I calculated the maximum zone-centre phonon frequency without LO shift and volume per atom of 9 crystals of two elements with r2SCAN in GPAW, and the results are in the table below.

```
crystal    structure  max. phonon at Γ, no LO shift (cm⁻¹)  volume per atom (Å³)
YHg        CsCl type                                100.20                  25.5
CsCl       rock salt                                101.37                  42.7
HgSe     zinc blende                                118.48                  29.8
LaAg2         P6/mmm                                150.94                  24.8
TaAg          P4/nmm                                161.15                  17.7
CdCu       CsCl type                                164.14                  15.7
MnFe         WC type                                244.00                  10.2
TiAl          P4/nmm                                292.80                  16.3
SrSi2           R-3m                                403.00                  25.0
```

Of all the crystals here, CsCl has the largest volume per atom (42.7 Å³), while MnFe has the smallest (10.2 Å³). Looking down the columns, the crystals with the larger volume per atom usually have the lower maximum zone-centre phonon frequency without LO shift.

SrSi2 and CdCu go against this. The volume per atom of SrSi2 is larger (25.0 Å³ against 15.7 Å³), but its maximum zone-centre phonon frequency without LO shift is higher than that of CdCu (403.00 cm⁻¹ against 164.14 cm⁻¹). LaAg2 and SrSi2 have nearly the same volume per atom (24.8 Å³ and 25.0 Å³), but clearly different maximum zone-centre phonon frequencies without LO shift: 150.94 cm⁻¹ against 403.00 cm⁻¹.